This entry records the densities of states near the Fermi level of 14 crystals of space group P4/mmm that contain nitrogen. The values came from PBE calculations run in Quantum ESPRESSO. The calculations started from structures already relaxed with PBEsol. The mean atomic mass in the table was not calculated in these runs. It follows from the formula.

| crystal | mean atomic mass (u) | DOS within 0.2 eV of the Fermi level (states/eV per atom) |
|---|---|---|
| Ta2CN | 97 | 0.363 |
| LaHfN2 | 86 | 0.256 |
| HfNbN2 | 75 | 0.426 |
| YHfN2 | 74 | 0.206 |
| HfTiN2 | 64 | 0.409 |
| HfTiCN | 63 | 0.302 |
| LuTiN2 | 63 | 0.304 |
| Nb2CN | 53 | 0.416 |
| Zr2CN | 52 | 0.250 |
| Mn3NiN | 48 | 0.877 |
| ZrTiN2 | 42 | 0.407 |
| SrCoNO2 | 39 | 0.679 |
| TiCrN2 | 32 | 0.352 |
| Ti2CN | 30 | 0.309 |

The density of states near the Fermi level was highest for Mn3NiN (0.877 states/eV per atom) and lowest for YHfN2 (0.206 states/eV per atom). Across these crystals, the mean atomic mass showed no clear dependence on the density of states near the Fermi level. LuTiN2 and Ti2CN had nearly the same density of states near the Fermi level (0.304 states/eV per atom and 0.309 states/eV per atom) but clearly different values of mean atomic mass (63 u and 30 u).